### Surface energy and maximum atomic spin moment for a set of films that contain iron

For 14 films that contain iron, I calculated the surface energy and maximum atomic spin moment with PBEsol in VASP. The results are in the table below.

```
crystal         crystal structure   film  surface energy (J/m²)  max. spin moment of an atom (μB)
FeNiB2(010)                  Amm2  7.1 Å                  3.328                               1.9
MnFe2Co(110)                 P4mm  7.9 Å                  2.912                               2.9
Fe2Co5(100)                  C2/m  8.1 Å                  2.713                               2.8
Fe3Co(010)                   Cmmm  4.0 Å                  2.679                               2.6
FeCoNi(110)                  I4mm  3.5 Å                  2.678                               2.8
Fe3Si(110)                  Fm-3m  5.9 Å                  2.628                               2.6
FeNi(11-20)               WC type  6.2 Å                  2.617                               3.0
CrFeSi2(001)                 P2_1  4.5 Å                  2.473                               1.4
Fe2Ni3Pt(110)              P4/mmm  3.6 Å                  2.456                               2.9
Fe2CoPt(110)                 Pmmm  6.3 Å                  2.214                               2.9
Fe3Ge(111)             Cu3Au type  6.2 Å                  1.860                               2.3
FeSn2(101)                 I4/mcm  8.1 Å                  0.941                               2.1
CsFe2SiAs(100)               I4mm  7.3 Å                  0.854                               2.2
CaFeSO(11-20)              P6_3mc  7.5 Å                  0.656                               3.3
```

I see no clear relation between the maximum atomic spin moment and the surface energy in this table. The mean surface energy is 2.770 J/m² for the 4 crystals that contain nickel, against 1.993 J/m² for the rest.